Table of ionisation energy, effective hole mass and electron affinity, sheets that contain zirconium

The table lists ionisation energy, effective hole mass and electron affinity for 6 sheets that contain zirconium, calculated with rev-vdW-DF2 in Quantum ESPRESSO.

| crystal | form | ionisation energy (eV) | hole mass (mₑ) | electron affinity (eV) |
|---|---|---|---|---|
| ZrNCl | 2 layers | 6.790 | 1.545 | 4.968 |
| ZrHf2Se6 | 2 layers | 5.693 | 0.179 | 5.288 |
| ZrSeS | 2 layers | 6.071 | 0.213 | 5.469 |
| ZrSnF6 | single layer | 7.134 | 3.740 | 2.250 |
| ZrS2 | 5 layers | 6.471 | 3.140 | 5.598 |
| ZrSn2S6 | 2 layers | 6.751 | 0.391 | 5.989 |

Ionisation energy is highest for ZrSnF6, at 7.134 eV, and lowest for ZrHf2Se6, at 5.693 eV. As a rule, the ionisation energy is higher in crystals whose effective hole mass is larger. The tendency does not hold for ZrS2 and ZrNCl. Despite a larger effective hole mass (3.140 mₑ against 1.545 mₑ), ZrS2 has a lower ionisation energy, 6.471 eV against 6.790 eV.